Band gaps across crystals of space group I-4 that contain nitrogen

Let's look at 7 crystals of space group I-4 that contain nitrogen. We use VASP 6.6.1 with SCAN to calculate their band gaps, and the table sums them up. The geometry comes from another method: we relax each crystal structure with PBEsol before computing anything else. The mean atomic mass in the table doesn't come from the calculations. We get it straight from the formula. We cannot tell from calculations of this kind whether each crystal here can actually be made, and some are known only on paper.

```
crystal    mean atomic mass (u)  band gap (eV)
YTlGe2N4                   61.8           1.15
Si5GeN8                    23.2           4.17
TlGe2SbN4                  65.9           0.00
TlGe2BiN4                  76.8           0.00
Ga2CdGeN4                  47.6           1.21
TlGe2AsN4                  60.1           0.00
Mg2SiSnN4                  31.4           2.55
```

If we split the table, the 4 crystals that contain thallium average 0.29 eV in band gap, while the rest average 2.64 eV. Band gap and mean atomic mass tend to pull in opposite directions here: a larger band gap usually comes with a lower mean atomic mass. Not every pair follows it. YTlGe2N4 has a band gap of 1.15 eV and TlGe2AsN4 one of 0.00 eV, but the mean atomic mass of YTlGe2N4 is 61.8 u, which is higher than the 60.1 u of TlGe2AsN4.